### Calculated maximum gap near the Fermi level, substitution energy and change in volume per atom for zinc-doped crystals

So what we're looking at is maximum gap near the Fermi level, substitution energy and change in volume per atom for 13 zinc-doped crystals, all calculated with PBEsol in VASP 6.6.1.

| crystal | crystal structure | defect | max. gap near the Fermi level (eV) | substitution energy (eV) | change in volume (%) |
|---|---|---|---|---|---|
| Ba3TiFe2O9 | P-3m1 | Zn-doped, cell of 30 atoms | 0.479 | 0.47 | 1.22 |
| GaAlSb2 | R3m | Zn-doped, cell of 28 atoms | 0.240 | 0.51 | -0.61 |
| MgTiBi2S6 | R3 | Zn-doped, cell of 30 atoms | 0.767 | 0.64 | -3.45 |
| GaAgSeS | P-4 | Zn-doped, cell of 32 atoms | 0.659 | 0.77 | -0.21 |
| Al2InAs3 | P3m1 | Zn-doped, cell of 24 atoms | 0.831 | 1.00 | -0.57 |
| CuI | wurtzite | Zn-doped, cell of 36 atoms | 0.851 | 1.00 | 1.83 |
| LiAg3O2 | Ibam | Zn-doped, cell of 24 atoms | 0.368 | 1.80 | 2.41 |
| MgAlGaO4 | Imma | Zn-doped, cell of 28 atoms | 3.662 | 2.49 | -0.10 |
| BP | zinc blende | Zn-doped, cell of 54 atoms | 0.764 | 2.95 | 2.11 |
| Li2AlGaO4 | C2/m | Zn-doped, cell of 32 atoms | 4.380 | 2.98 | 0.26 |
| AlGaO3 | R-3 | Zn-doped, cell of 40 atoms | 3.841 | 3.09 | 0.48 |
| Al3Ga2InN6 | P3m1 | Zn-doped, cell of 36 atoms | 1.309 | 4.15 | 0.61 |
| ScAlO3 | R32 | Zn-doped, cell of 40 atoms | 4.220 | 5.83 | 1.27 |

The maximum gap near the Fermi level spans from 0.240 eV for Zn-doped GaAlSb2 up to 4.380 eV for Zn-doped Li2AlGaO4. If you sort by maximum gap near the Fermi level, you'll see that the substitution energy mostly goes up along with it, so a larger maximum gap near the Fermi level tends to come with a higher substitution energy. Not every crystal fits, though. Zn-doped MgTiBi2S6 has a maximum gap near the Fermi level of 0.767 eV against 0.368 eV for Zn-doped LiAg3O2, but its substitution energy, at 0.64 eV, is lower than the 1.80 eV of Zn-doped LiAg3O2. Going by the trend, Zn-doped CuI has the larger maximum gap near the Fermi level, 0.851 eV against 0.764 eV for Zn-doped BP, so one would expect the usual ordering in substitution energy. It does not hold here either, since 1.00 eV for Zn-doped CuI is lower than 2.95 eV for Zn-doped BP. Here every defect is neutral, and the pure elements serve as the source and sink for the exchanged atoms.